## Calculated maximum atomic spin moment and maximum gap near the Fermi level of point defects in crystals that contain magnesium

The table lists the maximum atomic spin moment and maximum gap near the Fermi level of 10 point defects in crystals that contain magnesium, calculated with HSE06 in VASP. Crystal structures were relaxed beforehand with PBEsol.

| crystal | crystal structure | defect | max. spin moment of an atom (μB) | max. gap near the Fermi level (eV) |
|---|---|---|---|---|
| MgTiO3 | – | As-doped, sheet, cell of 30 atoms | 0.387 | 2.10 |
| MgNiO3 | R-3 | Mg-on-Ni antisite, cell of 40 atoms | 0.422 | 2.00 |
| MgSiN2 | I-42d | 25% Al | 0.199 | 3.96 |
| MgI2 | – | I vacancy, sheet, cell of 35 atoms | 0.032 | 2.60 |
| MgZnSe2 | P3m1 | Mg vacancy, cell of 35 atoms | 0.299 | 2.23 |
| MgH4C4O4 | C2 | H interstitial, cell of 27 atoms | 0.379 | 3.85 |
| MgSe | zinc blende | 3.7% Al | 0.058 | 3.25 |
| Cs2Mg2I3Br3 | P-6m2 | Al-doped, cell of 30 atoms | 0.298 | 2.46 |
| Mg2OsH6 | Fm-3m | Na-doped, cell of 36 atoms | 0.256 | 3.97 |
| Mg3Se2S | Imm2 | Cu-doped, cell of 30 atoms | 0.460 | 2.20 |

Na-doped Mg2OsH6 has the largest maximum gap near the Fermi level in the table (3.97 eV), and the Mg-on-Ni antisite in MgNiO3 has the smallest maximum gap near the Fermi level (2.00 eV). A larger maximum gap near the Fermi level is mostly accompanied by a smaller maximum atomic spin moment. Compared with the I vacancy in MgI2, Na-doped Mg2OsH6 has a larger maximum gap near the Fermi level (3.97 eV against 2.60 eV), while its maximum atomic spin moment is larger (0.256 μB against 0.032 μB).